Results for crystals of space group R3m that contain selenium: band gaps

For 8 crystals of space group R3m that contain selenium, the band gaps were calculated in VASP with LAK, and the table collects the results. All structures had first been relaxed with r2SCAN. The mean atomic mass came from the formula, not from the calculations.

| crystal | mean atomic mass (u) | band gap (eV) |
|---|---|---|
| CaInAsSe | 77.2 | 1.01 |
| Zn6CdTe4Se3 | 89.4 | 0.84 |
| CuSbTeSe | 98.0 | 0.39 |
| AgSbTeSe | 109.1 | 0.00 |
| InPbAsSe | 119.0 | 0.62 |
| InAuTeSe | 129.6 | 0.00 |
| AuSbTeSe | 131.3 | 0.00 |
| AuBiTeSe | 153.1 | 0.00 |

Crystals with a higher mean atomic mass mostly had a smaller band gap. A counterexample was InPbAsSe compared with CuSbTeSe. Its mean atomic mass of 119.0 u exceeded the 98.0 u of CuSbTeSe, but its band gap of 0.62 eV was larger than the 0.39 eV of CuSbTeSe. For the crystals that contain gold, 3 in all, the mean band gap came to 0.00 eV. The others averaged 0.57 eV.